The mean nearest-neighbour distance and minimum direct gap of crystals that contain tungsten compared

For this exercise we take 13 crystals that contain tungsten and tabulate their mean nearest-neighbour distance and minimum direct gap, values that were calculated with r2SCAN+D3(BJ) using VASP.

```
crystal           mean nearest-neighbour distance (Å)  minimum direct gap (eV)
W2Mo2SeS7 (Pm)                                 2.4103                    1.530
WS3 (P4/ncc)                                   2.1872                    1.077
WMoSe3S (P3m1)                                 2.4885                    1.019
W2Se3S (P3m1)                                  2.4901                    1.337
W2Mo2Se7S (P3m1)                               2.5079                    1.262
WSe3 (P4/ncc)                                  2.3452                    0.598
W2Mo2TeSe7 (Pm)                                2.5421                    1.247
W4Te3Se5 (Cm)                                  2.5766                    1.190
WMoSe4 (Pmmn)                                  2.5263                    1.342
WMoTe2Se2 (P3m1)                               2.5992                    1.191
W4Te3Se5 (Pm)                                  2.5776                    1.101
W2SeS3 (Cm)                                    2.4239                    1.742
W2MoSe3S3 (Cm)                                 2.4398                    1.661
```

In this set of crystals, knowing the minimum direct gap tells us little about the mean nearest-neighbour distance. Of all the crystals in the table, WMoTe2Se2 has the largest mean nearest-neighbour distance, 2.5992 Å, and WS3 the smallest, 2.1872 Å.